Calculated distance to the site's neighbours, gap between filled and empty levels and change in volume per atom of point defects in crystals that contain oxygen

We calculated the distance to the site's neighbours, gap between filled and empty levels and change in volume per atom of 7 point defects in crystals that contain oxygen. The method was AM05, and the program was Quantum ESPRESSO 7.5.

| crystal | crystal structure | defect | mean distance to neighbours (Å) | gap between filled and empty levels (eV) | change in volume (%) |
|---|---|---|---|---|---|
| GaInO3 | P6_3/mmc | 25% Al | 1.90 | 1.6 | -1.35 |
| WO3 | Cmcm | 25% Ta, +2.4% biaxial strain in the (010) plane | 1.99 | 0.0 | 0.28 |
| TiO2 | I4_1/amd | 25% Pd | 1.99 | 1.0 | 1.58 |
| MgZn2CdO4 | P3m1 | 12.5% N | 2.04 | 0.0 | -0.65 |
| PbO2 | Pa-3 | Sb-doped, cell of 24 atoms | 2.04 | 0.0 | -0.95 |
| BaSnO3 | cubic perovskite | 16.7% S | 2.47 | 0.6 | 12.46 |
| Ba2H3NO6 | P-62m | Y-doped, cell of 24 atoms | 2.60 | 0.1 | -10.30 |

In this table, the change in volume per atom and the distance to the site's neighbours show no clear relation. BaSnO3 with 16.7% S has the largest change in volume per atom in the table, 12.46 %. Y-doped Ba2H3NO6 has the smallest, -10.30 %.